The table below lists the change in volume per atom, substitution energy and density of states near the Fermi level of 8 point defects in crystals that contain lanthanum, calculated with LDA in VASP 6.6.1.

| crystal | crystal structure | defect | change in volume (%) | substitution energy (eV) | DOS within 0.4 eV of the Fermi level (states/eV per atom) |
|---|---|---|---|---|---|
| LaY3Se4 | Pm-3m | Zr-doped, cell of 32 atoms | -2.33 | 1.29 | 0.52 |
| LaSe | rock salt | N-doped, cell of 32 atoms | -1.94 | 1.50 | 0.55 |
| La3YAs4 | I4/mmm | Sc-doped, cell of 32 atoms | -0.74 | 0.90 | 0.17 |
| LaPd2Sb2 | P4/nmm | Ca-doped, cell of 30 atoms | -0.15 | 0.89 | 0.40 |
| La3Si3Sb | P-6m2 | Sn-doped, cell of 28 atoms | -0.07 | 0.09 | 0.53 |
| La2Sb | I4/mmm | Sn-doped, cell of 30 atoms | 0.27 | 0.95 | 1.15 |
| BaLaAuSi3 | Amm2 | As-doped, cell of 24 atoms | 0.40 | -0.68 | 0.50 |
| LaNdH6 | R-3m | Sr-doped, cell of 32 atoms | 1.19 | 0.85 | 0.63 |

On the whole, the change in volume per atom tends to fall as the substitution energy rises. For Sn-doped La2Sb and Ca-doped LaPd2Sb2 the pattern is reversed: Sn-doped La2Sb has the higher substitution energy (0.95 eV vs 0.89 eV) but the larger change in volume per atom (0.27 % vs -0.15 %). N-doped LaSe tops the table for substitution energy with 1.50 eV, while As-doped BaLaAuSi3 comes last with -0.68 eV.